Notes on maximum atomic spin moment and density of states near the Fermi level in films that contain gallium

Calculated maximum atomic spin moment and density of states near the Fermi level for 14 films that contain gallium (PBEsol, VASP).

| crystal | crystal structure | film | max. spin moment of an atom (μB) | DOS within 0.2 eV of the Fermi level (states/eV per atom) |
|---|---|---|---|---|
| GaCo3(0001) | P6_3/mmc | 8.1 Å | 1.545 | 1.26 |
| MnGaNi2(100) | – | 8 Å, Mn at the surface | 3.816 | 0.75 |
| MnGaFeBi(100) | Pmn2_1 | 8.2 Å | 3.325 | 0.67 |
| Al2GaCo3(110) | P4/mmm | 4.0 Å | 0.714 | 1.50 |
| Ti2GaIn4(100) | – | 10 Å, Ga at the surface | 0.664 | 0.88 |
| Ga2Fe3Ru3(110) | – | 8 Å, Ru at the surface | 2.259 | 1.01 |
| GaFe2N(100) | P2_1 | 8.1 Å | 2.200 | 0.69 |
| GaNi6Si(111) | – | 8 Å, Si at the surface | 0.187 | 1.06 |
| Mn2GaB(010) | Pmn2_1 | 19.4 Å | 2.734 | 0.62 |
| Ti20Al9Ga6(0001) | – | 11 Å, Ga at the surface | 0.198 | 0.95 |
| Mn2Ga5(100) | P4/mbm | 13.0 Å | 2.777 | 0.45 |
| GaFeCo2(110) | – | 8 Å, Ga at the surface | 2.640 | 0.62 |
| HfGaCo2(110) | – | 9 Å, Ga at the surface | 0.734 | 0.76 |
| Ti4GaSn(10-10) | – | 8 Å, Sn at the surface | 0.083 | 1.36 |

Range of maximum atomic spin moment: from 0.083 μB for Ti4GaSn(10-10) up to 3.816 μB for MnGaNi2(100). There is a general tendency here for a higher density of states near the Fermi level to go with a smaller maximum atomic spin moment.

The trend fails for MnGaNi2(100) and GaFeCo2(110). Although the density of states near the Fermi level of MnGaNi2(100) is higher (0.75 states/eV per atom, against 0.62 states/eV per atom), its maximum atomic spin moment is larger, at 3.816 μB against 2.640 μB. MnGaNi2(100) and HfGaCo2(110) have nearly the same density of states near the Fermi level (0.75 states/eV per atom and 0.76 states/eV per atom) but clearly different maximum atomic spin moments (3.816 μB and 0.734 μB). Averaged over the 4 crystals that contain manganese, the maximum atomic spin moment is 3.163 μB. The remaining crystals average 1.122 μB.